# Calculated mean nearest-neighbour distance and formation energy of crystals that contain titanium

This table gives calculated mean nearest-neighbour distance and formation energy for 20 crystals that contain titanium. The method is PBE, and the calculations were done in GPAW 26.7.0. The mean atomic mass is not a calculated result. It follows from the chemical formula.

| crystal | mean nearest-neighbour distance (Å) | formation energy (eV/atom) | mean atomic mass (u) |
|---|---|---|---|
| Ti6GaSn (P-6m2) | 2.88 | −0.296 | 59.5 |
| TiTaAl9Mo (Fmm2) | 2.70 | −0.350 | 47.3 |
| ZrTiNb2Si4 (Pmm2) | 2.63 | −0.421 | 54.7 |
| HfTiSiGe (Pmm2) | 2.65 | −0.445 | 81.8 |
| LuTi3H8 (Pm-3m) | 1.96 | −0.493 | 27.2 |
| ZrTi2MoSi8 (C222) | 2.55 | −0.516 | 42.3 |
| TiNiPt2Si4 (Pm) | 2.42 | −0.522 | 76.1 |
| ZrHfTi2Si8 (Cm) | 2.54 | −0.579 | 49.2 |
| Zr3Ti3In2C2 (Pmmm) | 2.36 | −0.583 | 67.1 |
| TiTa3NbC5 (Imm2) | 2.21 | −0.730 | 74.4 |
| TiNb5C5 (Cm) | 2.13 | −0.763 | 52.0 |
| HfTi2TaN4 (P3m1) | 2.18 | −1.456 | 63.9 |
| HfTi3S4O4 (Cmmm) | 2.14 | −2.031 | 42.9 |
| NaTiO3 (P4mm) | 1.98 | −2.161 | 23.8 |
| ZrTiSn2O6 (Pmm2) | 2.00 | −2.333 | 47.3 |
| TiZnO3 (R-3) | 1.92 | −2.362 | 32.2 |
| HfTiPb2O6 (R3m) | 2.07 | −2.379 | 73.7 |
| Ti2SnO6 (C222) | 1.83 | −2.425 | 34.5 |
| TiSi2O6 (C222) | 1.66 | −2.783 | 22.2 |
| Ba2TiNbO6 (Fm-3m) | 2.21 | −2.972 | 51.1 |

As a rule here, the formation energy is higher in crystals whose mean nearest-neighbour distance is larger. Not every crystal fits. Ba2TiNbO6 has the larger mean nearest-neighbour distance (2.21 Å, against 1.96 Å for LuTi3H8) but the lower formation energy (−2.972 eV/atom, against −0.493 eV/atom).

Splitting the table helps here. The 8 crystals that contain oxygen have a mean formation energy of −2.431 eV/atom, the others one of −0.596 eV/atom. The mean nearest-neighbour distance of TiNb5C5 is 2.13 Å, close to the 2.14 Å of HfTi3S4O4. The formation energy, however, is −0.763 eV/atom for TiNb5C5 and −2.031 eV/atom for HfTi3S4O4.